## Table of density and volume per atom for crystals of space group R3m that contain sulfur

Here we give the density and volume per atom of 8 crystals of space group R3m that contain sulfur. The values come from MACE-MPA-0 calculations in MACE 0.3.16. The mean atomic mass is not a calculated result. It follows from the formula.

```
crystal  mean atomic mass (u)  density (g/cm³)  volume per atom (Å³)
LiGaS2                   35.2             3.22                18.141
LiBS2                    20.5             2.26                15.072
ZnHgSeS                  94.3             6.18                25.339
Zn2SeS                   60.4             4.57                21.953
ZnHgTeS                 106.4             6.25                28.259
LiAlS2                   24.5             2.03                20.078
GdAgS2                   82.3             5.13                26.618
HgS                     116.3             7.11                27.156
```

The volume per atom is largest for ZnHgTeS (28.259 Å³) and smallest for LiBS2 (15.072 Å³). The table shows a trend. When the volume per atom is larger, the mean atomic mass is mostly higher too. HgS and ZnHgTeS are a counterexample. With 28.259 Å³ against 27.156 Å³, ZnHgTeS has the larger volume per atom. But its mean atomic mass is lower: 106.4 u, against 116.3 u for HgS. The mean volume per atom is 17.764 Å³ for the 3 crystals that contain lithium, and 25.865 Å³ for the rest.